# Values of elastic constant C11, lattice parameter a, shear modulus and density across crystals of the Cu3Au type

What follows are 9 crystals of the Cu3Au type with their elastic constant C11, lattice parameter a, shear modulus and density. Every value comes from our own CHGNet 0.3.0 calculations in the chgnet package.

| crystal | C11 (GPa) | a (Å) | shear modulus (GPa) | density (g/cm³) |
|---|---|---|---|---|
| LaIn3 | 48.4 | 4.7941 | 3.3 | 7.3 |
| GdIn3 | 63.4 | 4.6741 | 6.8 | 8.2 |
| MgAg3 | 67.4 | 4.1705 | 13.7 | 8.0 |
| InPt3 | 198.0 | 4.0507 | 19.6 | 17.5 |
| GaNi3 | 200.3 | 3.5738 | 34.6 | 8.9 |
| Ni3Sb | 236.9 | 3.7247 | 37.9 | 9.6 |
| NbIr3 | 299.0 | 3.9346 | 42.4 | 18.3 |
| NbRh3 | 278.1 | 3.9087 | 49.7 | 11.2 |
| NbCo3 | 255.1 | 3.6524 | 61.3 | 9.2 |

Where the shear modulus is higher, the elastic constant C11 is usually higher too. For NbCo3 and NbIr3 the rule breaks down. The shear modulus is 61.3 GPa for NbCo3 and 42.4 GPa for NbIr3, while the elastic constant C11 is 255.1 GPa for NbCo3 and 299.0 GPa for NbIr3, so the elastic constant C11 of NbCo3 is lower. No crystal in the table has a shear modulus above that of NbCo3 (61.3 GPa) or below that of LaIn3 (3.3 GPa).